Below are 11 films with (001) faces. For each one, the table shows the band gap, electron affinity and ionisation energy that come out of our r2SCAN calculations in VASP. The geometry comes from another method: we relax each crystal structure with PBE before computing anything else.

| crystal | crystal structure | film | band gap (eV) | electron affinity (eV) | ionisation energy (eV) |
|---|---|---|---|---|---|
| GeO2(001) | – | 11 Å, O at the surface | 2.557 | 5.938 | 8.495 |
| SiO2(001) | P4_12_12 | 10.6 Å | 4.142 | 4.350 | 8.492 |
| MgTiO3(001) | C2/m | 17.8 Å | 2.527 | 5.886 | 8.414 |
| SnO2(001) | Pbcn | 5.3 Å | 1.218 | 6.472 | 7.690 |
| SnSe2(001) | Fd-3m | 11.1 Å | 0.453 | 5.465 | 5.917 |
| AgCl(001) | rock salt | 8.4 Å | 1.654 | 4.129 | 5.783 |
| RuP4(001) | P-1 | 11.7 Å | 0.433 | 4.700 | 5.134 |
| Ta3N5(001) | Cmcm | 20.7 Å | 1.563 | 3.396 | 4.960 |
| MgO(001) | Pm-3n | 9.4 Å | 1.058 | 3.412 | 4.471 |
| Na4IrO4(001) | I4/m | 7.1 Å | 0.770 | 3.217 | 3.987 |
| ScN(001) | rock salt | 9.0 Å | 0.453 | 3.226 | 3.679 |

The table shows a clear tendency. Crystals whose ionisation energy is higher mostly have an electron affinity that is larger too. Take SiO2(001) and SnO2(001). The ionisation energy of SiO2(001) is higher, 8.492 eV against 7.690 eV, but its electron affinity, 4.350 eV, is smaller than that of SnO2(001), 6.472 eV. The ionisation energy runs from 3.679 eV for ScN(001) up to 8.495 eV for GeO2(001). For GeO2(001) we find an ionisation energy of 8.495 eV and an electron affinity of 5.938 eV. For SiO2(001) the ionisation energy is about the same, 8.492 eV, but the electron affinity is clearly different, 4.350 eV.